This screening covered 9 crystals that contain hafnium. Their formation energy and volume per atom were computed with PBE in VASP and are collected in the table. The mean atomic mass column needs no calculation, since it is fixed by the formula of each crystal.

| crystal | mean atomic mass (u) | formation energy (eV/atom) | volume per atom (Å³) |
|---|---|---|---|
| Hf2V3In4 (P6_3/mcm) | 107.68 | 0.13 | 19.83 |
| Ba3Mg2Hf3Bi10 (Amm2) | 171.44 | −0.24 | 30.81 |
| Zr2HfNi3 (Amm2) | 89.50 | −0.49 | 16.61 |
| Hf2CoSi3Ge (Cmcm) | 81.83 | −0.59 | 15.83 |
| Zr3HfSe8 (R-3m) | 90.33 | −1.00 | 23.83 |
| Hf3Ti4N7 (R-3m) | 58.93 | −1.71 | 10.52 |
| HfNb2Pb3O9 (Cmmm) | 75.33 | −2.19 | 13.85 |
| HfSi2SnO8 (P-1) | 40.11 | −2.49 | 10.17 |
| HfWO5 (Pc) | 63.19 | −2.66 | 14.20 |

- HfWO5 and Hf2V3In4 mark the lower and upper limits of the formation energy, with −2.66 eV/atom and 0.13 eV/atom respectively.
- In this set, a higher mean atomic mass generally comes with a higher formation energy, although the relation is not strict.
- The trend has exceptions. Ba3Mg2Hf3Bi10 has a higher mean atomic mass than Hf2V3In4 (171.44 u against 107.68 u), yet its formation energy, −0.24 eV/atom, is lower than that of Hf2V3In4, 0.13 eV/atom.

These results say nothing about whether each crystal can be made, and some of them exist only on paper.